The table summarizes the distance to the site's neighbours and change in volume per atom computed for 19 point defects in crystals that contain tin, using the PET-OMAD-S method as implemented in UPET 0.3.1.

| crystal | crystal structure | defect | mean distance to neighbours (Å) | change in volume (%) |
|---|---|---|---|---|
| SnPb2S3 | P2_1/m | Al-doped, cell of 24 atoms | 2.495 | -2.5 |
| SiSn | I-4m2 | 6.67% Ga | 2.508 | -1.6 |
| SnO2 | rutile | 25% Ge | 2.535 | 36.0 |
| GeSn | zinc blende | 12.5% In | 2.607 | -0.2 |
| Si4Ge5Sn | R3m | Sb-doped, cell of 30 atoms | 2.654 | 2.4 |
| Ge3Sn | P-6m2 | 25% In | 2.674 | -0.4 |
| Si3Ge4Sn2C | Imm2 | 25% Bi | 2.686 | 8.2 |
| Si3GeSn2 | P3m1 | 12.5% Bi | 2.744 | 1.4 |
| Rh2Sn | Pnma | 12.5% In | 2.750 | -0.1 |
| Au2PdSn3 | P-3m1 | 16.7% Zn | 2.781 | 0.5 |
| Cu2ZnSnS4 | I-4 | 12.5% I | 2.796 | 5.8 |
| Cu3Ag3Sn2 | Pm | 12.5% In | 2.870 | -0.3 |
| NaSn5 | P-42_1m | 10% Cd | 2.892 | -2.5 |
| Sn | I4_1/amd | 12.5% Al | 2.932 | -4.1 |
| CdSnSb2 | R3m | Bi-doped, cell of 28 atoms | 3.010 | 0.9 |
| Sn3TeSe2 | P-3m1 | Sb-doped, cell of 24 atoms | 3.038 | -1.2 |
| LiAuSn | P6_3/mmc | 25% Cd | 3.076 | 3.8 |
| KAu4Sn2 | I4/mcm | Na-doped, cell of 28 atoms | 3.306 | -1.0 |
| CaSnPb2 | P4/mmm | 25% Sr | 3.452 | 1.4 |

A clear connection between change in volume per atom and distance to the site's neighbours cannot be established from these data. The changes in volume per atom range from -4.1 % for Sn with 12.5% Al to 36.0 % for SnO2 with 25% Ge.